Below are 15 point defects in crystals that contain nitrogen. The columns give their maximum shift of a host atom, density of states near the Fermi level and defect formation energy. These values come from PBEsol calculations in VASP.

```json
[
  {"crystal": "TaWMo2N4", "crystal structure": "P2/m", "defect": "W-on-Mo antisite (site 1 of 2), cell of 32 atoms", "max. shift of a host atom (Å)": 0.02, "DOS within 0.4 eV of the Fermi level (states/eV per atom)": 0.42, "defect formation energy (eV)": 0.486},
  {"crystal": "Ti3CN2", "crystal structure": "Immm", "defect": "N-on-C antisite, cell of 30 atoms", "max. shift of a host atom (Å)": 0.02, "DOS within 0.4 eV of the Fermi level (states/eV per atom)": 0.35, "defect formation energy (eV)": -1.927},
  {"crystal": "Zr3Hf2MoN6", "crystal structure": "Amm2", "defect": "Zr-on-Hf antisite (site 2 of 2), cell of 24 atoms", "max. shift of a host atom (Å)": 0.02, "DOS within 0.4 eV of the Fermi level (states/eV per atom)": 0.38, "defect formation energy (eV)": 0.109},
  {"crystal": "Hf4C3N", "crystal structure": "R-3m", "defect": "N-on-C antisite (site 1 of 2), cell of 32 atoms", "max. shift of a host atom (Å)": 0.03, "DOS within 0.4 eV of the Fermi level (states/eV per atom)": 0.18, "defect formation energy (eV)": -2.017},
  {"crystal": "Hf4BN3", "crystal structure": "Pm-3m", "defect": "B vacancy, cell of 31 atoms", "max. shift of a host atom (Å)": 0.03, "DOS within 0.4 eV of the Fermi level (states/eV per atom)": 0.28, "defect formation energy (eV)": 0.917},
  {"crystal": "Nb2CN", "crystal structure": "Imma", "defect": "N-on-C antisite (site 2 of 2), cell of 32 atoms", "max. shift of a host atom (Å)": 0.06, "DOS within 0.4 eV of the Fermi level (states/eV per atom)": 0.38, "defect formation energy (eV)": -1.252},
  {"crystal": "Hf2TiNbN4", "crystal structure": "Pmmm", "defect": "Ti-on-Nb antisite, cell of 32 atoms", "max. shift of a host atom (Å)": 0.06, "DOS within 0.4 eV of the Fermi level (states/eV per atom)": 0.39, "defect formation energy (eV)": -1.309},
  {"crystal": "Zr3Hf3CN5", "crystal structure": "P2/m", "defect": "Zr vacancy (next to 6 N), cell of 23 atoms", "max. shift of a host atom (Å)": 0.08, "DOS within 0.4 eV of the Fermi level (states/eV per atom)": 0.21, "defect formation energy (eV)": 3.180},
  {"crystal": "HfTiN2", "crystal structure": "Pmmn", "defect": "Hf vacancy, cell of 31 atoms", "max. shift of a host atom (Å)": 0.09, "DOS within 0.4 eV of the Fermi level (states/eV per atom)": 0.36, "defect formation energy (eV)": 3.364},
  {"crystal": "Zr3CN2", "crystal structure": "I4/mmm", "defect": "N vacancy, cell of 29 atoms", "max. shift of a host atom (Å)": 0.09, "DOS within 0.4 eV of the Fermi level (states/eV per atom)": 0.26, "defect formation energy (eV)": 3.471},
  {"crystal": "ZrMoN2", "crystal structure": "P-6m2", "defect": "N vacancy, −0.5% biaxial strain in the (0001) plane, cell of 35 atoms", "max. shift of a host atom (Å)": 0.12, "DOS within 0.4 eV of the Fermi level (states/eV per atom)": 0.43, "defect formation energy (eV)": 1.130},
  {"crystal": "TaWMoN3", "crystal structure": "P3m1", "defect": "C interstitial, cell of 25 atoms", "max. shift of a host atom (Å)": 0.54, "DOS within 0.4 eV of the Fermi level (states/eV per atom)": 0.36, "defect formation energy (eV)": 4.052},
  {"crystal": "Al3Ga3PN5", "crystal structure": "P3m1", "defect": "P-on-N antisite (site 1 of 5), cell of 36 atoms", "max. shift of a host atom (Å)": 0.58, "DOS within 0.4 eV of the Fermi level (states/eV per atom)": 0.10, "defect formation energy (eV)": 2.762},
  {"crystal": "Ga2PN", "crystal structure": "P3m1", "defect": "N vacancy, cell of 35 atoms", "max. shift of a host atom (Å)": 0.83, "DOS within 0.4 eV of the Fermi level (states/eV per atom)": 0.15, "defect formation energy (eV)": 1.721},
  {"crystal": "ZrHfN2", "crystal structure": "R-3m", "defect": "C interstitial, cell of 29 atoms", "max. shift of a host atom (Å)": 1.43, "DOS within 0.4 eV of the Fermi level (states/eV per atom)": 0.28, "defect formation energy (eV)": 4.343}
]
```

Crystals with a higher defect formation energy mostly have a larger maximum shift of a host atom as well. This is a tendency, not a strict rule. Compare the N vacancy in Zr3CN2 with the N vacancy in Ga2PN. The defect formation energy is higher for the N vacancy in Zr3CN2, at 3.471 eV against 1.721 eV. The maximum shift of a host atom of the N vacancy in Zr3CN2, 0.09 Å, is nevertheless smaller than that of the N vacancy in Ga2PN, 0.83 Å.